**Calculated values: volume per atom, elastic constant C12, band gap and elastic constant C33 of crystals of space group P4/mmm that contain bromine**

The following table gives calculated volume per atom, elastic constant C12, band gap and elastic constant C33 for 12 crystals of space group P4/mmm that contain bromine. The calculations used PBEsol as implemented in VASP.

```
crystal,volume per atom (Å³),C12 (GPa),band gap (eV),C33 (GPa)
Cs3RbIBrCl2,45.54,4,4.12,31.69
K2IBr,39.51,14,4.01,32.37
K2PdBr4,33.13,5,1.15,20.36
SrCaPBr,27.51,32,0.00,144.87
Tl2IBr,38.36,23,1.48,47.33
CsGeBrCl2,29.92,16,0.31,62.46
K2PtBr4,33.15,5,1.39,19.81
Rb2PdBr4,36.33,4,1.31,18.91
Rb3I2Br,38.85,5,3.32,31.95
Tl3I2Br,33.58,16,1.45,40.95
RbIBr2,55.51,6,1.18,57.81
K4HBr3,33.13,15,3.10,35.50
```

On the whole, the elastic constant C12 increases with the elastic constant C33, though the trend admits exceptions. One departure from the trend concerns Cs3RbIBrCl2 and K2PtBr4. The elastic constant C33 is 31.69 GPa for Cs3RbIBrCl2 and 19.81 GPa for K2PtBr4, while the elastic constant C12 is 4 GPa and 5 GPa respectively, so the elastic constant C12 of Cs3RbIBrCl2 is lower. RbIBr2 is a further exception when compared with Tl3I2Br. Its elastic constant C33 is higher, 57.81 GPa versus 40.95 GPa, but its elastic constant C12 is lower, 6 GPa versus 16 GPa.

Measured band gaps are usually larger than those obtained with PBEsol.